### Table of maximum atomic spin moment and gap between filled and empty levels for point defects in crystals that contain sulfur

Listed below are 7 point defects in crystals that contain sulfur with their maximum atomic spin moment and gap between filled and empty levels, as calculated with LDA in SIESTA 5.4.2. Before these calculations, all structures had been relaxed using PBEsol.

| crystal | crystal structure | defect | max. spin moment of an atom (μB) | gap between filled and empty levels (eV) |
|---|---|---|---|---|
| MgZn3S4 | Pm | As-doped, cell of 32 atoms | 0.50 | 0.04 |
| HgS | zinc blende | Hg vacancy, cell of 31 atoms | 0.00 | 0.00 |
| MnZnS2 | P3m1 | Sn-doped, cell of 36 atoms | 4.45 | 0.24 |
| Zn3SeS2 | R3m | Zn vacancy (site 1 of 6), cell of 35 atoms | 0.01 | 0.00 |
| BaFe2S4 | P6_322 | Ni-doped, cell of 28 atoms | 2.53 | 0.17 |
| CrCuSO | Pm | O vacancy (site 1 of 2), cell of 31 atoms | 2.59 | 0.41 |
| MgMnS3 | R-3 | V-doped, cell of 30 atoms | 2.49 | 0.02 |

A larger maximum atomic spin moment mostly went together with a larger gap between filled and empty levels. Not every crystal followed this tendency. Sn-doped MnZnS2, with a maximum atomic spin moment of 4.45 μB, had a larger maximum atomic spin moment than the O vacancy in CrCuSO (2.59 μB), yet its gap between filled and empty levels of 0.24 eV was smaller than the 0.41 eV of the O vacancy in CrCuSO. Sn-doped MnZnS2 showed the largest maximum atomic spin moment in the table (4.45 μB), while the smallest maximum atomic spin moment, 0.00 μB, was found for the Hg vacancy in HgS.